Calculations with LDA, run in SIESTA, supply the volume per atom, density and minimum optical phonon frequency of the 19 crystals of space group C2/m in the table.

```
crystal     volume per atom (Å³)  density (g/cm³)  min. optical phonon at Γ (cm⁻¹)
Li5SbO5                    9.643             3.70                              153
TiSnS4                    19.537             4.18                              −78
TiSn2S6                   20.365             4.33                             −108
Li5TaO5                    9.353             4.77                              118
YSc2N3                    11.964             5.11                              176
In2SeS                    23.369             6.05                               41
PtSnS4                    19.658             6.22                               97
GaAlSb2                   22.652             6.24                               43
GaBSb2                    19.343             6.95                               69
GeSn                      22.592             7.03                               47
Sr2HfSnO6                 13.066             7.22                               73
Hf2In2O7                  14.461             7.29                              −33
SrW2O6                    13.476             7.55                              112
SnPb4Te3S2                29.378             7.88                              −38
Sr2HfPbO6                 13.765             7.92                               50
TiNbMo2                   15.623             8.84                              174
NiCu7                     10.698             9.77                              130
ZnNiPt2                   13.174            16.20                              113
TaIr5                     14.254            22.17                              123
```

On the whole, the volume per atom falls as the minimum optical phonon frequency rises: where the minimum optical phonon frequency is higher, the volume per atom is mostly smaller. One exception involves TiNbMo2 and Sr2HfSnO6. Although TiNbMo2 has the higher minimum optical phonon frequency, with 174 cm⁻¹ against 73 cm⁻¹, its volume per atom of 15.623 Å³ is larger than that of Sr2HfSnO6, 13.066 Å³. At the top of the range in minimum optical phonon frequency stands YSc2N3 with 176 cm⁻¹. At the bottom stands TiSn2S6 with −108 cm⁻¹.

Negative values in this table denote imaginary phonon frequencies. Where one appears, the structure is not stable in this form.